Calculations with MACE-MPA-0 in MACE give the elastic constant C44 and formation energy of 7 crystals that contain tantalum. The table collects the results.

| crystal | C44 (GPa) | formation energy (eV/atom) |
|---|---|---|
| BaSr2Ta3O9 (P4/mmm) | 51 | -3.0085 |
| NaScTa2O6 (Fm-3m) | 26 | -2.6385 |
| TaNb5N6 (P3m1) | 41 | -0.7841 |
| Ti2TaNbRu4 (P4/mmm) | 54 | -0.5279 |
| Ta5Nb2Ru7 (P4/mmm) | 42 | -0.2919 |
| TiTaCo6 (P4/mmm) | 143 | -0.2512 |
| Ta3Nb3Sn2 (R32) | 70 | -0.1325 |

On the whole, the elastic constant C44 is higher where the formation energy is higher. This is a tendency, not a law. Not every pair follows this. TaNb5N6 has a formation energy of -0.7841 eV/atom, and BaSr2Ta3O9 one of -3.0085 eV/atom. The elastic constant C44 of TaNb5N6 is lower, however, at 41 GPa compared with 51 GPa.